The density of states near the Fermi level and substitution energy given here for 8 chromium-doped crystals were obtained by calculation, using r2SCAN as implemented in VASP.

```
crystal   crystal structure                      defect  DOS within 0.4 eV of the Fermi level (states/eV per atom)  substitution energy (eV)
NbN                 WC type  Cr-doped, cell of 36 atoms                                                      0.117                      2.33
WMo2C3                P-6m2  Cr-doped, cell of 24 atoms                                                      0.211                      1.05
MoSi2                I4/mmm  Cr-doped, cell of 27 atoms                                                      0.097                      0.91
TiNb2Mo3             P4/mmm  Cr-doped, cell of 24 atoms                                                      0.975                      0.89
Cu                      fcc  Cr-doped, cell of 27 atoms                                                      0.290                      0.66
WMo2              CdI2 type  Cr-doped, cell of 27 atoms                                                      0.577                      0.63
W2C                   P-31m  Cr-doped, cell of 27 atoms                                                      0.556                      0.24
Ir                      fcc  Cr-doped, cell of 27 atoms                                                      0.832                     -0.80
```

In most cases, a crystal whose substitution energy is higher has a density of states near the Fermi level that is lower, although there are exceptions. Compare Cr-doped TiNb2Mo3 with Cr-doped W2C. Although Cr-doped TiNb2Mo3 has the higher substitution energy (0.89 eV, against 0.24 eV for Cr-doped W2C), its density of states near the Fermi level of 0.975 states/eV per atom is higher than the 0.556 states/eV per atom of Cr-doped W2C. The density of states near the Fermi level ranges from 0.097 states/eV per atom for Cr-doped MoSi2 to 0.975 states/eV per atom for Cr-doped TiNb2Mo3.